13 crystals that contain germanium were calculated with HSE06 in VASP. The table gives their band gaps. All geometries come from a prior relaxation with PBE. The mean atomic mass is derived from the composition alone, not from the calculations.

\begin{tabular}{lrrr}
\hline
crystal & structure & band gap (eV) & mean atomic mass (u) \\
\hline
Ni3GeS4O & P-6m2 & 0.00 & 44 \\
GeSnS2 & Cm & 0.45 & 64 \\
GeSn4Te4Se & R3m & 0.58 & 114 \\
Ge6Sn3Te3Se4S2 & Cm & 0.69 & 86 \\
MgCdGe2As4 & I-4 & 0.80 & 73 \\
Si5Ge3 & Pm & 1.16 & 45 \\
GeSnN2 & Ima2 & 1.32 & 55 \\
MgGeAsP & I2\_12\_12\_1 & 1.83 & 51 \\
TiGeO4 & P-42\_1m & 3.13 & 31 \\
TiCd2GeO6 & R3 & 3.76 & 44 \\
Ge2SiN4 & I-42d & 3.87 & 33 \\
SiGeO4 & P2\_12\_12 & 4.78 & 27 \\
Sc2SiGeO7 & Cm & 6.37 & 28 \\
\hline
\end{tabular}

- The band gap is largest for Sc2SiGeO7 at 6.37 eV and smallest for Ni3GeS4O at 0.00 eV.
- A larger band gap tends to go with a lower mean atomic mass in this set.
- Counterexample: MgCdGe2As4, band gap 0.80 eV, mean atomic mass 73 u, against Ni3GeS4O, band gap 0.00 eV, mean atomic mass 44 u. The band gap is larger for MgCdGe2As4, the mean atomic mass higher.
- 4 entries contain silicon. Their band gap averages 4.04 eV, compared with 1.40 eV for the others.

Not all of these crystals need be possible to make. Calculations like these cannot tell, and some of the crystals exist only on paper.